**Results for crystals of space group P6_3/mmc: density, formation energy and mean nearest-neighbour distance**

Using Quantum ESPRESSO 7.5 with PBEsol, I calculated the density, formation energy and mean nearest-neighbour distance of 9 crystals of space group P6_3/mmc, and these are the values.

```
crystal  density (g/cm³)  formation energy (eV/atom)  mean nearest-neighbour distance (Å)
Ta3AlC2            12.61                       −0.64                                2.290
Ni2Si               7.58                       −0.56                                2.308
Ti2GaN              5.89                       −1.36                                2.237
BaInP               5.48                       −0.55                                2.950
MnBeN2              5.43                       −0.48                                1.905
V3AlC2              5.28                       −0.60                                2.119
Sc2In               5.09                       −0.43                                2.952
NaB                 1.87                        0.17                                2.141
Mg3Be               1.86                        0.25                                2.866
```

Broadly, the formation energy falls as the density rises across the table, though not in every case. Compared with V3AlC2, BaInP has a higher density (5.48 g/cm³ against 5.28 g/cm³) and still a formation energy that is higher (−0.55 eV/atom against −0.60 eV/atom).